### Computed band gap, ionisation energy and electron affinity: films that contain aluminium

Below are band gap, ionisation energy and electron affinity of 12 films that contain aluminium. All values were calculated with SCAN in VASP 6.6.1. Before these calculations, each structure was relaxed with PBE.

```
crystal             crystal structure                    film  band gap (eV)  ionisation energy (eV)  electron affinity (eV)
AlGa2Sb2As(100)                  Imm2                   6.4 Å           0.15                   4.869                     4.7
Al3Sb2As(11-20)                  P3m1                   6.4 Å           0.28                   5.263                     5.0
InAlSb2(11-20)                    R3m                   9.1 Å           0.98                   4.926                     3.9
Al2InAs3(010)                    Imm2                  18.7 Å           1.07                   5.327                     4.3
Al2BAs3(11-20)                   P3m1                   7.7 Å           1.10                   5.419                     4.3
Al2In3As4P(11-20)                 R3m                   8.4 Å           1.42                   5.357                     3.9
AlInSbAs(11-20)                   R3m                   4.4 Å           1.66                   5.341                     3.7
Al2SbAs(11-20)                    R3m                   4.2 Å           1.91                   5.604                     3.7
AlN(110)                  zinc blende                   4.7 Å           1.94                   5.392                     3.4
AlGa2AsPN(010)                      –  7 Å, As at the surface           2.04                   5.682                     3.6
Al2Ga3As3P2(11-20)                R3m                   4.0 Å           2.05                   5.711                     3.7
Al2O3(0001)                      R-3c                   8.7 Å           5.42                   6.963                     1.5
```

The band gap and the ionisation energy tend to rise together: a larger band gap mostly comes with a higher ionisation energy. Compare AlInSbAs(11-20) and Al2BAs3(11-20): the band gap is larger for AlInSbAs(11-20) (1.66 eV, against 1.10 eV), but the ionisation energy is lower (5.341 eV, against 5.419 eV).